Crystals that contain sodium: Poisson's ratio, shear modulus, minimum optical phonon frequency and mean nearest-neighbour distance

The following values of Poisson's ratio, shear modulus, minimum optical phonon frequency and mean nearest-neighbour distance were calculated for 7 crystals that contain sodium with SevenNet-l3i5, using SevenNet.

\begin{tabular}{lrrrrr}
\hline
crystal & structure & Poisson's ratio & shear modulus (GPa) & min. optical phonon at Γ (cm⁻¹) & mean nearest-neighbour distance (Å) \\
\hline
Na3AsS4 & P-43m & 0.36 & 1.67 & 42 & 2.438 \\
Na3CaLaSe4 & P-43m & 0.37 & 10.18 & 52 & 2.877 \\
NaInS2 & Pna2\_1 & 0.35 & 10.22 & 51 & 2.551 \\
NaEuCd2 & P4/mmm & 0.27 & 8.16 & 42 & 3.378 \\
NaLiTa2O6 & R32 & 0.25 & 79.64 & -121 & 2.041 \\
NaAu2N & P4/mmm & 0.38 & 18.42 & 64 & 2.173 \\
Na4CaCS & P-6m2 & 0.42 & 5.93 & 70 & 2.664 \\
\hline
\end{tabular}

As a rule, though with exceptions, the crystals with a higher Poisson's ratio also have a higher minimum optical phonon frequency. The tendency does not hold for Na3AsS4 and NaInS2. The Poisson's ratio of Na3AsS4 is higher, 0.36 against 0.35, but its minimum optical phonon frequency, 42 cm⁻¹, is lower than that of NaInS2, 51 cm⁻¹. For the 3 crystals that contain sulfur, the mean Poisson's ratio is 0.38. For the remaining crystals it is 0.32.

In the table of phonon frequencies, a negative value represents an imaginary frequency, which indicates that the structure is not stable in this form.